Scope: 18 crystals of three elements. Quantities: formation energies. Method: r2SCAN, run in GPAW. The column for mean atomic mass follows directly from each formula and involves no calculation of the crystal.

| crystal | formation energy (eV/atom) | mean atomic mass (u) |
|---|---|---|
| Ru2W3Mo (Amm2) | 0.199 | 141.60 |
| AgAuSn2 (P3m1) | −0.037 | 135.56 |
| Pt4SiGe3 (Pm) | −0.527 | 128.29 |
| GaInTe2 (P4/mmm) | −0.300 | 109.94 |
| Hf7TiC5 (Cm) | −0.887 | 104.41 |
| Cd3Te2S (P31m) | −0.619 | 104.08 |
| Ta4AlC3 (P6_3/mmc) | −0.694 | 98.35 |
| Ta4WN5 (P-6m2) | −1.079 | 97.77 |
| ZrWN2 (P-6) | −1.158 | 75.77 |
| LuCuS2 (P3m1) | −1.584 | 75.66 |
| SiSn3C2 (Cm) | 0.659 | 68.04 |
| Si2Ge3Sn (P3m1) | 0.078 | 65.46 |
| ZrMo5N6 (C2/m) | −0.665 | 54.58 |
| ZnSnO2 (Pmmn) | −1.143 | 54.02 |
| Li2Al3Ag3 (Pmmm) | −0.152 | 52.30 |
| Ti3Al8Mo (Amm2) | −0.411 | 37.95 |
| GaSnH5 (Immm) | 0.373 | 27.64 |
| B3P2N (Imm2) | −0.402 | 18.06 |

For these crystals, the mean atomic mass is not a useful indicator of the formation energy. Averaged over the 3 crystals that contain silicon, the formation energy is 0.070 eV/atom. Over the remaining crystals it is −0.571 eV/atom. Of all entries, SiSn3C2 has the highest formation energy (0.659 eV/atom). The lowest belongs to LuCuS2 (−1.584 eV/atom).